# Results for films that contain nickel: work function, net spin moment per atom and surface energy

Below are 8 films that contain nickel with their work function, net spin moment per atom and surface energy. All values were calculated with PBEsol+SOC using VASP. All geometries were relaxed with PBEsol first, and the values here were calculated on those.

```
crystal       crystal structure    film  work function (eV)  net moment per atom (μB)  surface energy (J/m²)
CoNi2(0001)               P-3m1  18.0 Å               4.996                       1.0                   2.20
CoNi(11-20)             WC type   3.7 Å               4.646                       1.3                   2.87
Co4Ni(100)                 C2/m  10.6 Å               4.632                       1.5                   2.83
InNi3(10-10)           P6_3/mmc   4.6 Å               4.517                       0.2                   1.53
FeNi(110)                P4/mmm   7.0 Å               4.727                       1.7                   2.76
MnGaNi2(100)             I4/mmm   3.7 Å               4.382                       1.1                   2.04
AlNi3(311)           Cu3Au type   4.2 Å               4.735                       0.1                   2.64
FeNi3(311)           Cu3Au type   4.2 Å               4.811                       1.2                   2.74
```

Among these, FeNi(110) has the largest net spin moment per atom (1.7 μB) and AlNi3(311) has the smallest net spin moment per atom (0.1 μB). In most cases, the crystals with a higher surface energy also show a larger net spin moment per atom. Compare CoNi(11-20) with FeNi(110). Although the surface energy of CoNi(11-20) is higher (2.87 J/m² against 2.76 J/m²), its net spin moment per atom is smaller, at 1.3 μB against 1.7 μB.